We calculated the minimum optical phonon frequency and static permittivity of 16 crystals that contain calcium with PBE, using VASP 6.6.1, and list them in the following table.

```
crystal    structure  min. optical phonon at Γ (cm⁻¹)  static relative permittivity
CaMg2N2        P-3m1                            176.7                          18.3
CaSnO2           R3m                            127.3                          16.3
Ca4PdO6         R-3c                            104.4                          18.9
Ca2SeS         P-6m2                             99.6                           8.4
CaCO3           Ama2                             93.8                           8.4
CaLiInF6       P-31c                             78.5                           7.4
CaTi2PbO6       Pmm2                             78.1                          22.1
KCaCO3F        P-6m2                             77.0                           8.8
Ca2ZrTiO6       Pmm2                             73.6                          24.6
CaHBr       P6_3/mmc                             69.5                          13.3
Ca3ZnO4         R-3m                             66.8                          25.6
CaF2          rutile                             60.5                           6.6
CaHI        P6_3/mmc                             52.7                          13.2
CaMgF4        P4/mmm                             42.9                          14.4
Ba2CaMoO6       I4/m                             28.0                          34.0
CaCl2           Pnnm                             22.7                           7.2
```

The values of minimum optical phonon frequency scatter without a clear dependence on static permittivity. Of all entries, Ba2CaMoO6 has the highest static permittivity, at 34.0, and CaF2 the lowest static permittivity, at 6.6. The mean static permittivity is 19.8 among the 8 crystals that contain oxygen and 11.1 among the rest.